# Calculated change in volume per atom and distance to the site's neighbours of point defects in crystals that contain selenium

For 9 point defects in crystals that contain selenium, the table gives the change in volume per atom and distance to the site's neighbours as obtained from LDA calculations carried out with GPAW.

| crystal | crystal structure | defect | change in volume (%) | mean distance to neighbours (Å) |
|---|---|---|---|---|
| Mo2SeS3 | P2_1/m | 16.7% P | -2.3 | 2.394 |
| TiPt2Se4S2 | P3m1 | 25% As | -1.6 | 2.452 |
| W4Se5S3 | P3m1 | 20% Cl | -0.9 | 2.546 |
| W2TeSe3 | P3m1 | 16.7% Cl | -0.8 | 2.555 |
| Cu2TeSe | P3m1 | 16.7% Cl | 1.9 | 2.589 |
| Mg3HgSe2S2 | P3m1 | 25% As | 0.0 | 2.593 |
| Zn5TeSe4 | R3m | Bi-doped, cell of 30 atoms | 3.3 | 2.858 |
| NbW3SeS7 | P3m1 | 14.3% Sb | 2.7 | 2.872 |
| SnPbSe2 | R-3m | In-doped, cell of 28 atoms | -0.4 | 2.973 |

- Of the crystals listed, Bi-doped Zn5TeSe4 has the largest change in volume per atom, 3.3 %, and Mo2SeS3 with 16.7% P the smallest, -2.3 %.
- There is a general tendency in the table for the distance to the site's neighbours to be larger when the change in volume per atom is larger.
- Cu2TeSe with 16.7% Cl and In-doped SnPbSe2 show that the rule can fail. The change in volume per atom is larger for Cu2TeSe with 16.7% Cl (1.9 %) than for In-doped SnPbSe2 (-0.4 %), whereas the distance to the site's neighbours is smaller for Cu2TeSe with 16.7% Cl (2.589 Å) than for In-doped SnPbSe2 (2.973 Å).
- Taking the 3 crystals that contain tellurium as one group and the rest as another, the mean change in volume per atom comes to 1.5 % and -0.4 %.